**Calculated density and volume per atom of crystals that contain iron**

Using MACE at the MACE-MPA-0 level, we have calculated the density and volume per atom of 7 crystals that contain iron. The results are collected in the table below. Unlike the other columns, the mean atomic mass is determined by the formula and not by calculation.

| crystal | structure | mean atomic mass (u) | density (g/cm³) | volume per atom (Å³) |
|---|---|---|---|---|
| FePdPt2 | P4/mmm | 138.1 | 15.39 | 14.9 |
| FeNi | Fmmm | 57.3 | 8.29 | 11.5 |
| YFeNi4Se8 | F-43m | 72.2 | 5.77 | 20.8 |
| FeNi3Si2 | P-3m1 | 48.0 | 7.32 | 10.9 |
| Fe3Ni3Si2 | Pmmm | 50.0 | 7.39 | 11.2 |
| TaFePb2O6 | Pmma | 74.7 | 9.33 | 13.3 |
| FeCoNiW | Cmme | 89.3 | 12.54 | 11.8 |

A larger volume per atom is, for the most part, accompanied by a higher mean atomic mass. YFeNi4Se8 and FeCoNiW run counter to this tendency. The volume per atom of YFeNi4Se8 (20.8 Å³) exceeds that of FeCoNiW (11.8 Å³), whereas the mean atomic mass of YFeNi4Se8 (72.2 u) is lower than that of FeCoNiW (89.3 u). Of the crystals considered, YFeNi4Se8 has the largest volume per atom, at 20.8 Å³, whereas FeNi3Si2 has the smallest, at 10.9 Å³.